## Crystals of space group P3m1: band gaps

Using PySCF with PBE+D3, the band gaps of 8 crystals of space group P3m1 were calculated, and they are listed in the following table. All structures used here had first been relaxed with PBEsol. The column for mean atomic mass follows from the formula of each crystal and does not depend on the calculations.

```
crystal      mean atomic mass (u)  band gap (eV)
Al2Ga3InP6                     47          1.159
Al2Ga3InN6                     38          0.929
Al2Ga3InAs6                    69          0.248
Al2Ga3InSb6                    92          0.000
AlTlAsP                        84          0.000
Al3SbAs2                       59          0.731
In3SbAs2                      103          0.000
GaAlN2                         31          2.917
```

For Al2Ga3InN6 0.929 eV, Al2Ga3InP6 1.159 eV, Al2Ga3InAs6 0.248 eV, Al2Ga3InSb6 0.000 eV, one element goes down its group from crystal to crystal, yet the band gap rises at some steps and falls at others. Crystals with a larger band gap mostly have a lower mean atomic mass. Compared with Al2Ga3InN6, Al2Ga3InP6 has a larger band gap (1.159 eV against 0.929 eV) but a higher mean atomic mass (47 u against 38 u), which runs against the trend. Grouping the crystals shows that the 4 which contain arsenic reach a mean band gap of 0.245 eV, against 1.251 eV for the others. Some of the crystals considered here exist only on paper, and the calculations do not show whether all of them can be made.